The table below gives the maximum atomic spin moment and formation energy of 9 crystals of four elements, calculated with PBE+U in VASP 6.6.1.

```
crystal,max. spin moment of an atom (μB),formation energy (eV/atom)
Sr2VMnO5 (Ima2),4.33,-2.72
MnGaTl2F7 (Imma),4.68,-2.66
CoAg2Ge2O6 (Fdd2),2.68,-1.45
Rb3MnNiO4 (Cmcm),3.78,-1.54
KCoAs3O9 (Cc),2.75,-1.71
Cs2Rb2Cr2O5 (C2/c),2.80,-1.77
La3FeSnO8 (Cmcm),4.18,-3.01
La2Cr3Cu2O10 (I4/mmm),2.82,-2.25
Tl2FeCoF7 (Imma),4.41,-2.38
```

There is a general tendency for the maximum atomic spin moment to be smaller where the formation energy is higher. An exception can be seen in MnGaTl2F7, whose formation energy (−2.66 eV/atom) is higher than that of La3FeSnO8 (−3.01 eV/atom), while its maximum atomic spin moment (4.68 μB) is larger than that of La3FeSnO8 (4.18 μB). The 3 crystals that contain manganese have a mean maximum atomic spin moment of 4.26 μB, the others one of 3.27 μB.